### Computed formation energy and volume per atom of crystals that contain bismuth

For 18 crystals that contain bismuth, the formation energy and volume per atom given here were computed at the MACE-MPA-0 level using MACE. The mean atomic mass requires no calculation beyond the chemical formula of each crystal.

| crystal | formation energy (eV/atom) | volume per atom (Å³) | mean atomic mass (u) |
|---|---|---|---|
| PtBi (CsCl type) | -0.044 | 21.773 | 202.0 |
| InBi (P4/nmm) | -0.011 | 31.793 | 161.9 |
| PbBiSbTe4 (I-4m2) | -0.163 | 36.125 | 149.8 |
| YBi (rock salt) | -0.911 | 31.999 | 148.9 |
| BiSbTe3 (C2/m) | -0.046 | 35.732 | 142.7 |
| GaBi (CsCl type) | 0.088 | 25.560 | 139.4 |
| LiCo6Bi4 (P-6m2) | 0.370 | 17.087 | 108.8 |
| Au3Bi2PS6 (P-3m1) | 0.085 | 20.570 | 102.7 |
| CaMg2Bi2 (P-3m1) | -0.544 | 30.714 | 101.3 |
| Pb4Bi2O9 (P-3m1) | -1.057 | 17.105 | 92.7 |
| Tl2SnBiAsS6 (P3) | -0.334 | 27.927 | 91.2 |
| ScBi3Se2O4 (Amm2) | -1.538 | 18.416 | 89.4 |
| Ba2TaBiO6 (P2_1/c) | -2.590 | 16.224 | 76.1 |
| Sr2TaBiO6 (P2_1/c) | -2.612 | 15.249 | 66.1 |
| Al2Ga2Bi2S9 (Pbam) | -0.603 | 23.612 | 60.0 |
| Si2Bi2O7 (Fd-3m) | -2.023 | 11.171 | 53.3 |
| LiBiO3 (C2/c) | -1.336 | 14.054 | 52.8 |
| Li12BiSb3 (Pm-3m) | -0.610 | 17.961 | 41.1 |

There is a general tendency for the mean atomic mass to increase along with the formation energy, with some departures from it. One departure concerns Li12BiSb3 and Ba2TaBiO6. The formation energy is -0.610 eV/atom for Li12BiSb3 and -2.590 eV/atom for Ba2TaBiO6, while the mean atomic mass is 41.1 u and 76.1 u respectively, so the mean atomic mass of Li12BiSb3 is lower despite the higher formation energy.